## Crystals of space group R3m and their minimum direct gaps

Table entries give the minimum direct gaps for 12 crystals of space group R3m. These values come from PBE calculations carried out in FLEUR MaX-R8.1. The structures were not relaxed at the level used here. They were relaxed beforehand with PBEsol. The mean atomic mass is not a calculated result. It follows directly from the chemical formula.

```
crystal	mean atomic mass (u)	minimum direct gap (eV)
Al2O3	20	4.19
MgSc2O4	25	3.39
SiC	20	3.25
AlGaO3	29	3.06
GeSiC2	31	2.72
RbLaAsCl	84	1.77
CdPbTe2	144	1.40
ScAgTe2	102	0.88
ZnSiN2	30	0.74
SiSn	73	0.44
LiAlTe2	72	0.41
Cd2TeSe	108	0.26
```

The minimum direct gap ranges from 0.26 eV for Cd2TeSe to 4.19 eV for Al2O3. Where the minimum direct gap is larger, the mean atomic mass is mostly lower. The tendency does not hold for CdPbTe2 and LiAlTe2. Of the two, CdPbTe2 has the larger minimum direct gap, at 1.40 eV compared with 0.41 eV. Its mean atomic mass, however, is higher: 144 u compared with 72 u. The tendency is broken once more by RbLaAsCl in comparison with ZnSiN2. Of the two, RbLaAsCl shows the larger minimum direct gap, 1.77 eV as opposed to 0.74 eV. Its mean atomic mass of 84 u is higher than that of ZnSiN2, which is 30 u. The 3 crystals that contain oxygen have a mean minimum direct gap of 3.55 eV. For the others, the mean is 1.32 eV.